A table of estimated Vickers hardness and transverse speed of sound for crystals of space group P-43m

Calculated values of estimated Vickers hardness and transverse speed of sound for 6 crystals of space group P-43m are collected in the table. All calculations used LDA and were run in SIESTA.

| crystal | estimated Vickers hardness (GPa) | transverse speed of sound (km/s) |
|---|---|---|
| Si3C5 | 34.30 | 8.3 |
| Al4AsP3 | 6.88 | 4.1 |
| Si5Sn3 | 6.63 | 3.2 |
| Al4As3P | 6.49 | 3.5 |
| In4SbP3 | 4.11 | 2.3 |
| In4Sb3P | 3.43 | 2.0 |

The transverse speed of sound ranges from 2.0 km/s for In4Sb3P to 8.3 km/s for Si3C5. Crystals with a higher transverse speed of sound tend to have a higher estimated Vickers hardness as well. One departure from this trend concerns Al4As3P and Si5Sn3. Although the transverse speed of sound of Al4As3P is higher (3.5 km/s versus 3.2 km/s), its estimated Vickers hardness is lower (6.49 GPa versus 6.63 GPa).